Crystals that contain indium: bulk modulus, Poisson's ratio, shear modulus and mean nearest-neighbour distance

Here are calculated values for 13 crystals that contain indium, covering bulk modulus, Poisson's ratio, shear modulus and mean nearest-neighbour distance, obtained with SevenNet-0 using SevenNet.

| crystal | structure | bulk modulus (GPa) | Poisson's ratio | shear modulus (GPa) | mean nearest-neighbour distance (Å) |
|---|---|---|---|---|---|
| Y3Sc2InN6 | Cm | 161 | 0.2795 | 83.1 | 2.33 |
| Mg3In2SiO8 | Cm | 136 | 0.3229 | 54.4 | 1.92 |
| ScGaIn4N6 | P3m1 | 124 | 0.3273 | 48.4 | 2.10 |
| Sc2In4O9 | Cm | 157 | 0.3788 | 41.3 | 2.15 |
| BaSrIn2O5 | Cm | 96 | 0.3177 | 39.9 | 2.22 |
| ScInCdO4 | R3m | 135 | 0.3835 | 34.0 | 2.14 |
| MnInNi2 | Pm-3m | 118 | 0.4162 | 20.9 | 2.53 |
| In5As4P | I-4 | 44 | 0.3170 | 18.4 | 2.63 |
| InNiCu | P3m1 | 122 | 0.4330 | 17.1 | 2.55 |
| In2BAs3 | P3m1 | 56 | 0.3722 | 15.7 | 2.41 |
| In3SbAsP | Cm | 42 | 0.3410 | 14.9 | 2.65 |
| GaIn2Sb3 | Cc | 37 | 0.3421 | 12.9 | 2.76 |
| In2CuAg4Au | Pmm2 | 89 | 0.4361 | 11.9 | 2.89 |

On the whole, a larger mean nearest-neighbour distance goes along with a lower shear modulus in this set. One pair that goes against the trend is Y3Sc2InN6 and ScInCdO4. The mean nearest-neighbour distance is 2.33 Å for Y3Sc2InN6 and 2.14 Å for ScInCdO4, while the shear modulus is 83.1 GPa and 34.0 GPa, so the shear modulus of Y3Sc2InN6 is higher despite its larger mean nearest-neighbour distance. Looking at the mean nearest-neighbour distance, the extremes are In2CuAg4Au at 2.89 Å and Mg3In2SiO8 at 1.92 Å.